Here we have 13 crystals that contain silicon, and the table gives their band gap on the k-point mesh and maximum atomic spin moment as we calculate them with PBE+U in VASP. Gaps under 0.1 eV are given as zero.

```
crystal,gap on the k-point mesh (eV),max. spin moment of an atom (μB)
CsVSi2O6 (Pmn2_1),2.05,1.9
CaNi2SiO6 (Cc),0.55,2.0
RbCoSiO4 (Pnma),1.32,3.0
BaCo2Si2O8 (P1),1.47,3.1
Mg3FeSi2O8 (Pmc2_1),3.36,3.8
FeAgSi2O6 (C2/c),1.95,4.3
Eu2GaOs5Si8 (I4/mmm),0.00,6.7
Eu7TaSi4 (Pmn2_1),0.00,6.8
GdPt2Si (Pnma),0.00,6.9
GdNi4Si2 (P4_2/mnm),0.00,6.9
Gd2Al6PtSi4 (R-3m),0.00,6.9
Gd2Al6AuSi4 (R-3m),0.00,6.9
Gd3Al3SiB2 (P6_3/mmc),0.00,6.9
```

When the band gap on the k-point mesh goes up, the maximum atomic spin moment mostly goes down. One exception shows up with Mg3FeSi2O8 and CaNi2SiO6: Mg3FeSi2O8 has the larger band gap on the k-point mesh (3.36 eV against 0.55 eV), and still its maximum atomic spin moment is larger, 3.8 μB against 2.0 μB.